Values of substitution energy, change in volume per atom and distance to the site's neighbours for 19 arsenic-doped crystals follow. They were calculated with MACE-MPA-0+D3(BJ) in MACE.

| crystal | crystal structure | defect | substitution energy (eV) | change in volume (%) | mean distance to neighbours (Å) |
|---|---|---|---|---|---|
| WTeSe | P6_3mc | As-doped, cell of 24 atoms | −0.1 | −0.4 | 2.55 |
| Mo2TeSe2S | P3m1 | As-doped, cell of 36 atoms | 0.2 | −1.3 | 2.56 |
| BiSb3Te5S | R3m | As-doped, cell of 40 atoms | 0.5 | −0.9 | 2.77 |
| BiSbTe2Se | R3m | As-doped, cell of 35 atoms | 1.0 | −0.7 | 2.98 |
| Sb2S3 | C2/m | As-doped, cell of 30 atoms | 1.0 | −1.5 | 2.70 |
| Ga4TeSe3 | P3m1 | As-doped, +2.4% biaxial strain in the (0001) plane, cell of 32 atoms | 1.2 | −0.3 | 2.45 |
| WMoSe4 | P-3m1 | As-doped, cell of 36 atoms | 1.3 | −0.2 | 2.54 |
| MoTeS | P-3m1 | As-doped, −0.8% biaxial strain in the (0001) plane, cell of 24 atoms | 1.3 | −1.4 | 2.56 |
| In2SeS | R3m | As-doped, cell of 32 atoms | 1.5 | 0.5 | 2.61 |
| Na2PdC2 | P-3m1 | As-doped, cell of 30 atoms | 1.5 | 3.7 | 1.71 |
| Zn6TeSe3S2 | P3m1 | As-doped, cell of 36 atoms | 1.5 | −0.2 | 2.38 |
| Mg2GaCuSe4 | I-42m | As-doped, cell of 40 atoms | 1.6 | 0.2 | 2.44 |
| Al8Se7S | P3m1 | As-doped, cell of 64 atoms | 1.7 | 0.5 | 2.39 |
| Ga2InN3 | R3 | As-doped, cell of 24 atoms | 1.8 | 6.5 | 2.40 |
| GaInSeS | P3m1 | As-doped, cell of 32 atoms | 1.8 | 0.8 | 2.59 |
| ZrTiSe2S2 | P3m1 | As-doped, cell of 24 atoms | 1.8 | 0.2 | 2.53 |
| Zr2HfSeS5 | P3m1 | As-doped, cell of 36 atoms | 1.9 | −0.2 | 2.73 |
| Hf2SeS3 | P3m1 | As-doped, cell of 24 atoms | 2.5 | 0.3 | 2.64 |
| GaAlN2 | Pmn2_1 | As-doped, cell of 32 atoms | 4.0 | 5.0 | 2.28 |

The change in volume per atom is largest for As-doped Ga2InN3 (6.5 %) and smallest for As-doped Sb2S3 (−1.5 %). Where the substitution energy is higher, the change in volume per atom is mostly larger as well. Compared with As-doped Na2PdC2, As-doped Zr2HfSeS5 has the higher substitution energy (1.9 eV against 1.5 eV), yet its change in volume per atom of −0.2 % is smaller than the 3.7 % of As-doped Na2PdC2. All defects are neutral. Their energies are for atoms exchanged with the pure elements.